Below are effective hole mass, density and minimum optical phonon frequency of 7 crystals of three elements. All values were calculated with PBEsol in VASP 6.6.1.

| crystal | hole mass (mₑ) | density (g/cm³) | min. optical phonon at Γ (cm⁻¹) |
|---|---|---|---|
| Hf5SiN8 (F-43m) | 0.7 | 10.1 | 49.38 |
| SrWO4 (I4_1/a) | 2.4 | 6.4 | 67.27 |
| RbLuTe2 (R-3m) | 0.3 | 6.1 | 62.73 |
| TlNO3 (R3m) | 3.2 | 5.3 | 77.78 |
| Y2CdS4 (spinel) | 0.5 | 4.0 | 53.12 |
| Al5As4P (I-4) | 0.3 | 3.5 | 110.77 |
| Mg2TeS (P-4m2) | 0.6 | 3.1 | 84.05 |

A higher minimum optical phonon frequency generally goes with a lower density here, though not in every case. Compare SrWO4 and Y2CdS4. SrWO4 has a higher minimum optical phonon frequency (67.27 cm⁻¹ vs 53.12 cm⁻¹), but its density is higher: 6.4 g/cm³ vs 4.0 g/cm³.